## Data set of volume per atom and minimum direct gap for crystals of three elements

Here you will find calculated values of the volume per atom and minimum direct gap for 17 crystals of three elements. The calculations were done with SG4 in VASP 6.6.1. Unlike the other columns, the mean atomic mass was not calculated but taken from the formula of each crystal.

```json
[
  {"crystal": "CoCuO2", "structure": "R-3m", "volume per atom (Å³)": 9.7, "mean atomic mass (u)": 38.6, "minimum direct gap (eV)": 0.679},
  {"crystal": "TiZnO3", "structure": "R-3", "volume per atom (Å³)": 10.3, "mean atomic mass (u)": 32.2, "minimum direct gap (eV)": 3.070},
  {"crystal": "LaAlO3", "structure": "R-3c", "volume per atom (Å³)": 10.7, "mean atomic mass (u)": 42.8, "minimum direct gap (eV)": 3.941},
  {"crystal": "MgHfN2", "structure": "I4_1/amd", "volume per atom (Å³)": 11.0, "mean atomic mass (u)": 57.7, "minimum direct gap (eV)": 0.683},
  {"crystal": "Ga3AlN4", "structure": "R3m", "volume per atom (Å³)": 11.1, "mean atomic mass (u)": 36.5, "minimum direct gap (eV)": 2.113},
  {"crystal": "Ca2MgO3", "structure": "P-3m1", "volume per atom (Å³)": 12.2, "mean atomic mass (u)": 25.4, "minimum direct gap (eV)": 4.253},
  {"crystal": "HfTiO4", "structure": "I-4m2", "volume per atom (Å³)": 12.6, "mean atomic mass (u)": 48.4, "minimum direct gap (eV)": 2.519},
  {"crystal": "SrSnO3", "structure": "cubic perovskite", "volume per atom (Å³)": 13.4, "mean atomic mass (u)": 50.9, "minimum direct gap (eV)": 2.169},
  {"crystal": "BaZrO3", "structure": "cubic perovskite", "volume per atom (Å³)": 14.6, "mean atomic mass (u)": 55.3, "minimum direct gap (eV)": 3.373},
  {"crystal": "ScIn3C3", "structure": "P6_3/mmc", "volume per atom (Å³)": 15.1, "mean atomic mass (u)": 60.8, "minimum direct gap (eV)": 0.416},
  {"crystal": "LuIn3C3", "structure": "P6_3/mmc", "volume per atom (Å³)": 15.6, "mean atomic mass (u)": 79.4, "minimum direct gap (eV)": 0.280},
  {"crystal": "Ba2MgO3", "structure": "P-3m1", "volume per atom (Å³)": 16.5, "mean atomic mass (u)": 57.8, "minimum direct gap (eV)": 2.271},
  {"crystal": "AlAgS2", "structure": "P-4m2", "volume per atom (Å³)": 20.6, "mean atomic mass (u)": 49.7, "minimum direct gap (eV)": 1.488},
  {"crystal": "ZnSnP2", "structure": "I-42d", "volume per atom (Å³)": 22.2, "mean atomic mass (u)": 61.5, "minimum direct gap (eV)": 0.885},
  {"crystal": "Ga3AlAs4", "structure": "R3m", "volume per atom (Å³)": 22.6, "mean atomic mass (u)": 67.0, "minimum direct gap (eV)": 0.697},
  {"crystal": "AlInS2", "structure": "C2/c", "volume per atom (Å³)": 22.8, "mean atomic mass (u)": 51.5, "minimum direct gap (eV)": 0.629},
  {"crystal": "AlCuTe2", "structure": "Pmn2_1", "volume per atom (Å³)": 26.9, "mean atomic mass (u)": 86.4, "minimum direct gap (eV)": 0.286}
]
```

The volume per atom ranges from 9.7 Å³ for CoCuO2 to 26.9 Å³ for AlCuTe2. There is a tendency, with some exceptions, for the mean atomic mass to be higher in crystals where the volume per atom is larger. AlInS2 and LuIn3C3 go against this tendency. The volume per atom of AlInS2 (22.8 Å³) is larger than that of LuIn3C3 (15.6 Å³), yet its mean atomic mass (51.5 u) is lower than the mean atomic mass of LuIn3C3 (79.4 u).